Calculations with PET-MAD-S 1.6+D3(BJ) in UPET give the layer spacing and interlayer binding energy of the 7 sheets that contain indium collected in the table.

<table>
<tr><th>crystal</th><th>form</th><th>layer spacing (Å)</th><th>binding energy of the two layers (J/m²)</th></tr>
<tr><td>InTe</td><td>turned 180°, Te over Te</td><td>9.7163</td><td>0.1641</td></tr>
<tr><td>GaInTe2</td><td>parallel, Te over a hollow</td><td>8.6214</td><td>0.2688</td></tr>
<tr><td>InSe</td><td>parallel, Se over a hollow</td><td>8.4010</td><td>0.2929</td></tr>
<tr><td>GaInSe2</td><td>turned 180°, Se over Ga</td><td>8.2508</td><td>0.2943</td></tr>
<tr><td>In2SeS</td><td>parallel, Se over a hollow</td><td>8.2439</td><td>0.2961</td></tr>
<tr><td>GaInSeS</td><td>turned 180°, S over Ga</td><td>8.0906</td><td>0.2995</td></tr>
<tr><td>GaInS2</td><td>parallel, S over a hollow</td><td>7.9308</td><td>0.3020</td></tr>
</table>

Ranking the crystals by layer spacing gives precisely the opposite sequence to ranking them by interlayer binding energy. Of all the crystals listed, GaInS2 has the highest interlayer binding energy (0.3020 J/m²) and InTe the lowest (0.1641 J/m²). The 4 crystals that contain selenium have a mean interlayer binding energy of 0.2957 J/m², the others one of 0.2450 J/m².